For 13 films with (010) faces, density of states near the Fermi level and work function were calculated with PBE, using Quantum ESPRESSO. Before these calculations, each structure was relaxed with PBEsol.

| crystal | crystal structure | film | DOS within 0.2 eV of the Fermi level (states/eV per atom) | work function (eV) |
|---|---|---|---|---|
| TiNbMo2(010) | Imm2 | 4.4 Å | 1.3 | 4.346 |
| Cs2Rb(010) | Fmmm | 18.9 Å | 1.1 | 2.046 |
| Nb2AsP(010) | Imm2 | 5.1 Å | 0.9 | 4.406 |
| TiSi(010) | – | 8 Å, Ti at the surface | 0.8 | 3.576 |
| NbW(010) | Cmmm | 13.5 Å | 0.8 | 4.579 |
| NbRuO4(010) | Cmmm | 9.9 Å | 0.7 | 4.875 |
| RhIrO4(010) | Cmmm | 12.7 Å | 0.6 | 6.137 |
| NbWSi4(010) | P2_1/m | 9.1 Å | 0.6 | 4.081 |
| HfPtSi2(010) | Pmc2_1 | 20.4 Å | 0.5 | 3.426 |
| TiSi2(010) | Fddd | 12.3 Å | 0.5 | 4.582 |
| PtIrSi2(010) | P2_1/m | 7.1 Å | 0.4 | 4.841 |
| HfTiSi2(010) | Pmn2_1 | 19.9 Å | 0.4 | 2.869 |
| In2SbAs(010) | Cm | 8.5 Å | 0.4 | 4.279 |

Work function ranges from 2.046 eV for Cs2Rb(010) to 6.137 eV for RhIrO4(010). Between the work function and the density of states near the Fermi level of these crystals no clear connection appears.